**Crystals of space group Cmcm: density and volume per atom**

Calculations with EAM in LAMMPS provided the density and volume per atom for the 9 crystals of space group Cmcm in the following table. Unlike the other columns, the mean atomic mass follows from the formula alone and was not calculated.

```
crystal,mean atomic mass (u),density (g/cm³),volume per atom (Å³)
Al2CoNi,42.90,6.199,11.492
NiCu2,61.93,8.779,11.713
Fe2CoPd,69.26,9.406,12.227
Al2Cu,39.17,4.789,13.583
Cu3Ag3Pt,101.33,11.730,14.345
Au2Pt,196.34,20.053,16.258
TaMo2,124.28,12.645,16.321
Ag,107.87,9.819,18.242
MgAg2,80.02,7.108,18.692
```

Of all entries, Au2Pt has the highest density (20.053 g/cm³) and Al2Cu the lowest (4.789 g/cm³). There is a tendency for the density to be higher where the mean atomic mass is higher. This does not hold for Ag and Cu3Ag3Pt. The mean atomic mass of Ag is higher (107.87 u against 101.33 u), while its density is lower (9.819 g/cm³ against 11.730 g/cm³). With a volume per atom of 18.242 Å³, against 14.345 Å³ for Cu3Ag3Pt, Ag ends up less dense even though its atoms weigh more.